The following table gathers calculated gap between filled and empty levels and outward shift of the neighbours for 8 sulfur vacancies. The calculations were performed in VASP at the r2SCAN level.

```
crystal,crystal structure,defect,gap between filled and empty levels (eV),mean outward shift of neighbours (Å)
Pb2SeS,P4/mmm,"S vacancy, cell of 31 atoms",0.286,-0.1
TiSn3S8,R-3m,"S vacancy (next to 2 Sn and 1 Ti), cell of 23 atoms",0.271,0.2
Zn2SeS,P-4m2,"S vacancy, cell of 31 atoms",2.317,-0.2
SrS2,I4/mcm,"S vacancy, cell of 23 atoms",1.895,-0.3
ZnS,P6_3mc,"S vacancy (site 2 of 3), cell of 35 atoms",2.451,-0.3
MgCd2S3,P3m1,"S vacancy (next to 4 Cd), cell of 23 atoms",1.626,-0.4
Al4TeSeS2,–,"S vacancy (site 2 of 2), sheet, cell of 31 atoms",1.276,-0.3
LiHS,Pmc2_1,"S vacancy (site 1 of 2), cell of 23 atoms",4.352,-1.5
```

On the whole, crystals with a larger gap between filled and empty levels have a smaller outward shift of the neighbours, though the tendency is not without exceptions. Compare the S vacancy in Zn2SeS with the S vacancy in MgCd2S3. With 2.317 eV against 1.626 eV, the S vacancy in Zn2SeS has a larger gap between filled and empty levels, yet its outward shift of the neighbours of -0.2 Å is larger than the -0.4 Å of the S vacancy in MgCd2S3. The outward shift of the neighbours is largest for the S vacancy in TiSn3S8, with 0.2 Å, and smallest for the S vacancy in LiHS, with -1.5 Å.